# Calculated Young's modulus and minimum direct gap of crystals that contain zinc

Calculated values of Young's modulus and minimum direct gap are tabulated for 16 crystals that contain zinc. The method is r2SCAN and the unnamed program. The mean atomic mass column is obtained from the formula, not from the calculations.

| crystal | Young's modulus (GPa) | mean atomic mass (u) | minimum direct gap (eV) |
|---|---|---|---|
| Zn2HgTe3 (P6_3mc) | 52 | 119 | 0.686 |
| Zn3Te2Se (P3m1) | 68 | 88 | 1.097 |
| Mg2ZnHg3O6 (C2/m) | 73 | 68 | 2.111 |
| ZnP4 (P2_1/c) | 102 | 38 | 0.466 |
| ZnAlPSe (R3m) | 104 | 51 | 2.640 |
| ZnGeAs2 (I-42d) | 109 | 72 | 0.604 |
| Mg5ZnSe6 (P4/mmm) | 113 | 55 | 1.470 |
| ZnSiAs2 (I-42d) | 120 | 61 | 1.429 |
| Zn2SiSnP4 (I-4) | 125 | 50 | 1.769 |
| Mg5ZnS6 (P4/mmm) | 138 | 32 | 2.348 |
| Zn2SnO4 (spinel) | 146 | 45 | 1.109 |
| MgHf2ZnO6 (R3) | 175 | 54 | 5.237 |
| ZnO (rock salt) | 198 | 41 | 3.005 |
| ZnCr2O4 (I4_1/amd) | 206 | 33 | 2.352 |
| ZrZnN2 (P3m1) | 231 | 46 | 3.103 |
| ZnAl2O4 (spinel) | 281 | 26 | 4.771 |

- Of all the entries, ZnAl2O4 has the highest Young's modulus, at 281 GPa. The lowest is that of Zn2HgTe3, at 52 GPa.
- There is a general tendency for the minimum direct gap to increase with the Young's modulus.
- Compare Zn2SnO4 with ZnAlPSe: the Young's modulus is 146 GPa and 104 GPa respectively, so Zn2SnO4 has the higher Young's modulus, yet its minimum direct gap is smaller (1.109 eV against 2.640 eV).
- Averaged over the 6 crystals that contain oxygen, the Young's modulus is 180 GPa, against 116 GPa for the rest.